This section collects the effective hole mass and band gap of 13 crystals of three elements. Every value was obtained from r2SCAN+D3(BJ) calculations carried out in VASP.

| crystal | hole mass (mₑ) | band gap (eV) |
|---|---|---|
| Ba2AuP (Heusler) | 0.257 | 0.9 |
| CdAl2O4 (spinel) | 0.786 | 3.5 |
| Si3GeO8 (I-42m) | 2.504 | 4.6 |
| Ga7InSe8 (Cm) | 0.300 | 1.3 |
| Sr2PbO4 (Pbam) | 2.504 | 1.9 |
| TiPbBr6 (P312) | 1.456 | 1.7 |
| InSbS (Pm) | 1.098 | 1.1 |
| GaInS3 (P6_3/mmc) | 0.154 | 0.4 |
| InSbSe3 (R3m) | 0.514 | 0.7 |
| GaIn3Se4 (P3m1) | 0.235 | 0.8 |
| Ga4Se3S (Cm) | 0.362 | 1.6 |
| ZnSn3O4 (I4mm) | 0.997 | 1.5 |
| MgGeAs2 (I-42d) | 0.199 | 1.3 |

At 4.6 eV, the band gap of Si3GeO8 is largest among these crystals, and at 0.4 eV, that of GaInS3 is smallest. The effective hole mass and the band gap broadly rise together. Where the effective hole mass is larger, the band gap is usually larger too. Comparing InSbSe3 with MgGeAs2 shows a departure from the tendency: InSbSe3 has the larger effective hole mass (0.514 mₑ versus 0.199 mₑ) but the smaller band gap (0.7 eV versus 1.3 eV). Another such case concerns InSbS and Ga4Se3S. Of the two, InSbS has the larger effective hole mass, 1.098 mₑ as opposed to 0.362 mₑ. Even so, its band gap is smaller, with 1.1 eV for InSbS and 1.6 eV for Ga4Se3S. Taking the 4 crystals that contain oxygen as one group, their mean band gap comes to 2.9 eV, against 1.1 eV for all other crystals in the table.